# Density of states near the Fermi level, change in volume per atom and distance to the site's neighbours of point defects in crystals that contain titanium

For 10 point defects in crystals that contain titanium, the following table gives the density of states near the Fermi level, change in volume per atom and distance to the site's neighbours as calculated with PBEsol in Quantum ESPRESSO.

```
crystal    crystal structure                      defect  DOS within 0.4 eV of the Fermi level (states/eV per atom)  change in volume (%)  mean distance to neighbours (Å)
TiN                rock salt   P-doped, cell of 32 atoms                                                      0.419                   3.9                            2.278
TiZn3             Cu3Au type                      25% Zr                                                      0.690                   3.0                            2.790
HfTiN2                 P-3m1                       25% C                                                      0.319                   2.5                            2.228
Ti2Zn                 I4/mmm  Cd-doped, cell of 27 atoms                                                      0.905                   1.5                            2.857
TiNbN2                  P3m1                     5.56% C                                                      0.533                   1.0                            2.060
Zr3Ti2Si3           P6_3/mcm  Hf-doped, cell of 32 atoms                                                      0.574                   1.0                            2.745
Ti3Al2Cu2               I4mm                      10% Pt                                                      0.706                   0.8                            2.717
TiMoSi4                 F222  Nb-doped, cell of 36 atoms                                                      0.357                   0.7                            2.664
Ti5Si3              P6_3/mcm                    8.33% Ge                                                      0.690                   0.3                            2.718
ZrTiN2                  R-3m                     14.3% V                                                      0.414                  -0.6                            2.145
```

The density of states near the Fermi level ranges from 0.319 states/eV per atom for HfTiN2 with 25% C up to 0.905 states/eV per atom for Cd-doped Ti2Zn. As a rule of thumb, the distance to the site's neighbours tends to be larger where the density of states near the Fermi level is higher. There are exceptions.

Not all crystals follow this pattern. The density of states near the Fermi level is higher for TiNbN2 with 5.56% C (0.533 states/eV per atom) than for Nb-doped TiMoSi4 (0.357 states/eV per atom), whereas the distance to the site's neighbours of TiNbN2 with 5.56% C (2.060 Å) is smaller than that of Nb-doped TiMoSi4 (2.664 Å). The 4 crystals that contain nitrogen have a mean density of states near the Fermi level of 0.421 states/eV per atom. The others average 0.654 states/eV per atom.